## Films that contain selenium and their calculated minimum direct gap, surface energy, mean nearest-neighbour distance and electron affinity

Calculated minimum direct gap, surface energy, mean nearest-neighbour distance and electron affinity for 6 films that contain selenium are given in the table. The calculations used PBE+D3 as implemented in CP2K 2026.2.

\begin{tabular}{lrrrrrr}
\hline
crystal & crystal structure & film & minimum direct gap (eV) & surface energy (J/m²) & mean nearest-neighbour distance (Å) & electron affinity (eV) \\
\hline
Hg3SeS2(010) & Cm & 12.6 Å & 0.457 & 0.31 & 2.5373 & 5.031 \\
CdHgSeS(11-20) & R3m & 8.6 Å & 1.090 & 0.39 & 2.5478 & 4.597 \\
GaCuSe2(110) & I-42d & 8.1 Å & 0.990 & 0.59 & 2.3892 & 4.012 \\
Zn3SeS2(11-20) & P3m1 & 5.8 Å & 2.295 & 0.65 & 2.3148 & 3.463 \\
CaSe(001) & rock salt & 14.7 Å & 2.340 & 0.58 & 2.9446 & 2.541 \\
LaCuSeO(100) & P4/nmm & 8.1 Å & 1.426 & 0.98 & 2.3518 & 2.160 \\
\hline
\end{tabular}

LaCuSeO(100) shows the smallest electron affinity (2.160 eV), and Hg3SeS2(010) the largest (5.031 eV). Crystals with a higher surface energy tend to have a smaller electron affinity, although the trend is not strict. Compare GaCuSe2(110) with CaSe(001). The surface energy is 0.59 J/m² for GaCuSe2(110) and 0.58 J/m² for CaSe(001), so it is higher for GaCuSe2(110), yet the electron affinity of GaCuSe2(110), 4.012 eV, is larger than the 2.541 eV of CaSe(001). The 3 crystals that contain sulfur have a mean electron affinity of 4.364 eV, against 2.904 eV for the others.